## Computed volume per atom, formation energy and band gap: crystals of 5 elements

For 10 crystals of 5 elements, volume per atom, formation energy and band gap were calculated with r2SCAN+D3(BJ)-ATM in the unnamed plane-wave code and are tabulated below. Unlike the other columns, the mean atomic mass follows from the formula alone.

| crystal | volume per atom (Å³) | formation energy (eV/atom) | mean atomic mass (u) | band gap (eV) |
|---|---|---|---|---|
| Mg3ZnSiSnO8 (R3m) | 10.4 | -2.54 | 29.5 | 3.05 |
| YScTaNbO8 (P2) | 12.0 | -3.47 | 44.6 | 4.19 |
| CuH12C4I2N20 (P4nc) | 12.3 | 0.01 | 16.9 | 1.11 |
| Y2AlGa2InN6 (P1) | 13.6 | -1.08 | 45.3 | 2.64 |
| ZrTi2NbSi6Ge2 (C222) | 15.0 | -0.51 | 49.5 | 0.00 |
| H2SeC6S2I2 (P-1) | 17.9 | 0.21 | 36.2 | 0.00 |
| MgZnSiGeP4 (I-4) | 20.2 | -0.38 | 39.3 | 1.57 |
| Ga4Cu2P2Se3S (C2) | 20.5 | -0.57 | 61.4 | 0.68 |
| Cs4GeSnI7Cl5 (P1) | 39.0 | -1.45 | 99.4 | 0.75 |
| Cs4GeSnI11Cl (Cm) | 42.9 | -1.28 | 119.7 | 0.15 |

Values of volume per atom run from 10.4 Å³ (Mg3ZnSiSnO8) up to 42.9 Å³ (Cs4GeSnI11Cl). A larger volume per atom mostly goes with a higher mean atomic mass. An exception: H2SeC6S2I2 has the larger volume per atom (17.9 Å³ against 12.0 Å³ for YScTaNbO8) but a lower mean atomic mass (36.2 u against 44.6 u).